The table holds calculated density of states near the Fermi level, formation energy, mean nearest-neighbour distance and density for 8 crystals of space group I4/mmm. The method was PBE, and the program was VASP.

```
crystal	DOS within 0.2 eV of the Fermi level (states/eV per atom)	formation energy (eV/atom)	mean nearest-neighbour distance (Å)	density (g/cm³)
CrCd2O4	0.326	-1.24	2.01	6.779
YFe2B2	0.730	-0.44	2.19	6.011
Li2PdH2	0.085	-0.43	1.79	4.057
BaMgAs	0.563	-0.35	2.82	4.023
FeCo2Pt2	0.911	-0.05	2.51	14.282
Al3Sb2P	0.458	-0.01	2.60	4.568
Pb4P	0.440	0.10	3.20	9.822
Ni3Os	1.374	0.12	2.54	13.042
```

As a rule, the mean nearest-neighbour distance is larger in the crystals whose formation energy is higher. The rule is not strict. Not every pair follows the trend. Take Ni3Os and BaMgAs, with a formation energy of 0.12 eV/atom and -0.35 eV/atom. The mean nearest-neighbour distance values are 2.54 Å and 2.82 Å. So the mean nearest-neighbour distance of Ni3Os is smaller, against the trend. Pb4P has the largest mean nearest-neighbour distance in the table, 3.20 Å. The smallest mean nearest-neighbour distance belongs to Li2PdH2, with 1.79 Å.